Calculated lattice parameter c and mean nearest-neighbour distance for crystals of space group R-3c

We ran LDA calculations in CP2K 2026.2 for 16 crystals of space group R-3c, and the table gives their lattice parameter c and mean nearest-neighbour distance.

\begin{tabular}{lrr}
\hline
crystal & c (Å) & mean nearest-neighbour distance (Å) \\
\hline
Al2O3 & 12.8784 & 1.8439 \\
LaGaO3 & 13.1963 & 2.0511 \\
Ti2O3 & 13.7591 & 1.9777 \\
NaBiO3 & 13.7970 & 2.1358 \\
GaBO3 & 14.0648 & 1.4963 \\
V2O3 & 14.1430 & 1.9277 \\
Mg3N2 & 14.2812 & 2.0847 \\
In2O3 & 14.4122 & 2.1209 \\
ZnCO3 & 14.6387 & 1.4441 \\
Y2O3 & 14.7012 & 2.2023 \\
InBO3 & 15.3072 & 1.5313 \\
Mn2S3 & 15.4594 & 2.2239 \\
CdSeO3 & 15.5196 & 1.9183 \\
CdCO3 & 15.8450 & 1.4835 \\
Ca3N2 & 16.3477 & 2.3735 \\
ScBS3 & 18.2061 & 1.9523 \\
\hline
\end{tabular}

In this table, the mean nearest-neighbour distance and the lattice parameter c are not related in any clear way. The largest mean nearest-neighbour distance in the table belongs to Ca3N2, at 2.3735 Å. At the other end is ZnCO3, with 1.4441 Å. For V2O3 and ScBS3 the mean nearest-neighbour distance is almost the same, 1.9277 Å and 1.9523 Å, but the lattice parameters c differ clearly, at 14.1430 Å and 18.2061 Å.